Calculated distance to the site's neighbours and change in volume per atom of arsenic-doped crystals

All values of distance to the site's neighbours and change in volume per atom in the table refer to 15 arsenic-doped crystals and were computed with MACE 0.3.16 at the MACE-MPA-0 level.

```
crystal     crystal structure                                                               defect  mean distance to neighbours (Å)  change in volume (%)
BaZrO3                 I4/mcm                                           As-doped, cell of 30 atoms                           2.4799                  4.41
PdTe                NiAs type                                           As-doped, cell of 48 atoms                           2.6883                 -0.84
MgGeN2                 Pna2_1                                           As-doped, cell of 32 atoms                           2.3988                  4.54
Cd5SeS4                   R3m                                           As-doped, cell of 30 atoms                           2.6103                  1.08
Rh3Pb2Se2                R-3m                                           As-doped, cell of 28 atoms                           2.6350                 -1.10
ZnAlNO                 Pmc2_1                                           As-doped, cell of 32 atoms                           2.2907                  4.56
Si5GeC4                    Cm                                           As-doped, cell of 30 atoms                           2.3016                  4.84
CeOs4P12                 Im-3                                           As-doped, cell of 34 atoms                           2.4213                  0.80
V3Ge                    Pm-3n                                           As-doped, cell of 32 atoms                           2.6271                 -0.05
ScPO4                I4_1/amd                                           As-doped, cell of 36 atoms                           1.7011                  1.85
ZnSe                 wurtzite   As-doped, +2% biaxial strain in the (0001) plane, cell of 36 atoms                           2.4155                  0.19
CoSi                       R3  As-doped, +1.6% biaxial strain in the (111) plane, cell of 32 atoms                           2.5842                  0.58
Mg2ZnCd2S5               Imm2                                           As-doped, cell of 30 atoms                           2.5785                  1.73
SiN2                     Pa-3                                           As-doped, cell of 24 atoms                           1.9669                  2.71
Bi2TeO2                I4/mmm                                           As-doped, cell of 25 atoms                           3.7203                 -1.25
```

- A smaller distance to the site's neighbours is mostly found in crystals whose change in volume per atom is larger.
- Not all pairs follow the trend. For As-doped MgGeN2, the change in volume per atom is larger than for As-doped ScPO4 (4.54 % against 1.85 %), while the distance to the site's neighbours of As-doped MgGeN2 (2.3988 Å) is larger than that of As-doped ScPO4 (1.7011 Å).
- The distance to the site's neighbours ranges from 1.7011 Å for As-doped ScPO4 to 3.7203 Å for As-doped Bi2TeO2.